### Crystals of space group Pm that contain sulfur: lattice parameter b, lattice parameter c, density and mean nearest-neighbour distance

Listed here are lattice parameter b, lattice parameter c, density and mean nearest-neighbour distance for 8 crystals of space group Pm that contain sulfur. They were obtained from calculations with VASP at the HSE06+D3 level.

| crystal | b (Å) | c (Å) | density (g/cm³) | mean nearest-neighbour distance (Å) |
|---|---|---|---|---|
| Mo2SeS3 | 3.167 | 6.5725 | 5.6 | 2.40 |
| HfTiS6 | 3.482 | 9.0098 | 4.4 | 2.27 |
| ZrTiS6 | 3.503 | 9.0426 | 3.5 | 2.27 |
| Al2Bi2Te3S3 | 3.858 | 10.1149 | 5.9 | 2.61 |
| Ga2Bi2Te3S3 | 3.905 | 9.9887 | 6.4 | 2.63 |
| In2Bi2Te3S3 | 4.049 | 10.0803 | 6.4 | 2.73 |
| Bi2Sb2Te3S3 | 4.109 | 10.3942 | 6.3 | 2.75 |
| Y2Bi2Te3S3 | 4.162 | 10.2792 | 5.9 | 2.79 |

Of the crystals listed, Bi2Sb2Te3S3 has the largest lattice parameter c, at 10.3942 Å, and Mo2SeS3 the smallest, at 6.5725 Å. In general, the lattice parameter c is larger where the lattice parameter b is larger. The relation is a tendency, not a rule. Ga2Bi2Te3S3 and Al2Bi2Te3S3 do not follow this tendency. Ga2Bi2Te3S3 has the larger lattice parameter b (3.905 Å against 3.858 Å), but its lattice parameter c (9.9887 Å) is smaller than that of Al2Bi2Te3S3 (10.1149 Å).